**Point defects in crystals that contain selenium: distance to the site's neighbours and maximum gap near the Fermi level**

Calculated with r2SCAN in the unnamed plane-wave code, the distance to the site's neighbours and maximum gap near the Fermi level of 13 point defects in crystals that contain selenium are set out below.

| crystal | crystal structure | defect | mean distance to neighbours (Å) | max. gap near the Fermi level (eV) |
|---|---|---|---|---|
| Zn7TeSe2S4 | R3m | Ga-doped, cell of 42 atoms | 2.558 | 0.46 |
| Ag2HgSiSe2S2 | C2 | O-doped, cell of 32 atoms | 1.592 | 0.63 |
| Ag2WSe4 | – | V-doped, sheet, cell of 28 atoms | 2.317 | 1.12 |
| InAg2BSe4 | I-4 | Ga-doped, cell of 32 atoms | 2.445 | 1.02 |
| CuBSe2 | I-42d | 12.5% Bi | 2.334 | 1.14 |
| Pb3SeS2 | P-1 | As-doped, cell of 36 atoms | 2.973 | 0.55 |
| Mo3Se4 | R-3 | 6.25% Te | 2.739 | 1.20 |
| Cu2ZnSnSe4 | I-4 | 20% Ir | 2.393 | 0.34 |
| Cd2TeSe | P3m1 | Zn-doped, cell of 32 atoms | 2.608 | 0.72 |
| MgSe | rock salt | Ag-doped, cell of 54 atoms | 2.784 | 2.12 |
| BeSe | zinc blende | I-doped, cell of 54 atoms | 2.520 | 3.11 |
| Ga6Se5S | – | Cl-doped, sheet, cell of 36 atoms | 2.533 | 2.18 |
| Mg2Cd2Te3Se | C2 | 8.33% Sb | 2.806 | 1.48 |

The values of maximum gap near the Fermi level span the interval between Cu2ZnSnSe4 with 20% Ir, with 0.34 eV, and I-doped BeSe, with 3.11 eV. Within this set of crystals, the distance to the site's neighbours cannot be read off from the maximum gap near the Fermi level.